Calculated defect formation energy, outward shift of the neighbours and gap between filled and empty levels of point defects in crystals that contain tellurium

Calculated values of defect formation energy, outward shift of the neighbours and gap between filled and empty levels for 9 point defects in crystals that contain tellurium are collected in the table. All calculations used r2SCAN and were run in the unnamed code.

<table>
<tr><th>crystal</th><th>crystal structure</th><th>defect</th><th>defect formation energy (eV)</th><th>mean outward shift of neighbours (Å)</th><th>gap between filled and empty levels (eV)</th></tr>
<tr><td>Pb3TeSeS</td><td>P3m1</td><td>Se-on-Pb antisite (next to 3 S and 3 Se), cell of 24 atoms</td><td>2.5</td><td>0.06</td><td>0.8</td></tr>
<tr><td>MgGaInTe4</td><td>I-4</td><td>In-on-Ga antisite, cell of 35 atoms</td><td>-0.1</td><td>0.16</td><td>1.8</td></tr>
<tr><td>Sn3PbTe4</td><td>Cmmm</td><td>Te-on-Sn antisite (site 1 of 2), cell of 32 atoms</td><td>1.7</td><td>0.04</td><td>0.0</td></tr>
<tr><td>ZnCd3Te2S2</td><td>Cmm2</td><td>Cd-on-Te antisite, cell of 32 atoms</td><td>2.2</td><td>-0.16</td><td>1.2</td></tr>
<tr><td>ZnCdHg2Te4</td><td>I-4</td><td>Cd-on-Zn antisite, cell of 32 atoms</td><td>0.0</td><td>0.15</td><td>0.4</td></tr>
<tr><td>MgPbTeSe</td><td>R3m</td><td>Te-on-Mg antisite, cell of 28 atoms</td><td>3.4</td><td>0.21</td><td>0.8</td></tr>
<tr><td>Ga2In2Te5S</td><td>Cm</td><td>In vacancy (next to 1 S and 3 Te), cell of 29 atoms</td><td>1.9</td><td>-0.08</td><td>0.0</td></tr>
<tr><td>ZrHf2Te2S4</td><td>–</td><td>Te-on-Hf antisite, sheet, cell of 36 atoms</td><td>5.0</td><td>0.09</td><td>1.0</td></tr>
<tr><td>Zn2BeTeSe2</td><td>P3m1</td><td>Te vacancy, cell of 23 atoms</td><td>3.9</td><td>-0.12</td><td>1.9</td></tr>
</table>

No consistent trend links the outward shift of the neighbours to the defect formation energy here.

Energies are for neutral defects, with the pure elements as the source and sink of exchanged atoms.